Crystals that contain gold: minimum direct gap and maximum zone-centre phonon frequency without LO shift

Calculations with PBEsol, run in VASP, supplied the minimum direct gap and maximum zone-centre phonon frequency without LO shift of the 18 crystals that contain gold collected in the table below. Calculations like these do not establish that every crystal listed can be made, and some exist only as theoretical proposals.

| crystal | structure | minimum direct gap (eV) | max. phonon at Γ, no LO shift (cm⁻¹) |
|---|---|---|---|
| VAuO3 | R-3 | 0.437 | 745.9 |
| ZrGaAu | half-Heusler | 0.618 | 197.5 |
| BaAuSF | P4/nmm | 0.506 | 279.7 |
| Ba2AuP | Heusler | 0.787 | 146.7 |
| Au8SO3 | P-42m | 0.417 | 602.2 |
| LaAuO2 | R-3m | 2.496 | 641.2 |
| AlGaAu2O4 | R-3m | 1.706 | 717.9 |
| Au4BrN | P-43m | 1.012 | 657.9 |
| ZrCdAu6Se6 | R3 | 0.625 | 235.0 |
| Ca2AuAs | Heusler | 0.190 | 194.5 |
| AuF | I4_1/amd | 0.390 | 440.0 |
| GaAuS2 | R-3m | 1.332 | 440.6 |
| Sr2AgAuO4 | C2/m | 1.537 | 559.5 |
| Li2AuAsS4 | P-42m | 0.580 | 379.3 |
| Au2S | Pn-3m | 1.940 | 409.4 |
| Li2AuAsO4 | P-42m | 0.372 | 743.7 |
| Rb2CuAuO2 | C2/m | 1.187 | 606.9 |
| KAuSe | Cmcm | 2.030 | 236.2 |

At one end of the range stands VAuO3, whose maximum zone-centre phonon frequency without LO shift of 745.9 cm⁻¹ is the highest here. At the other end is Ba2AuP, with 146.7 cm⁻¹. The maximum zone-centre phonon frequency without LO shift and the minimum direct gap show no clear connection in this table.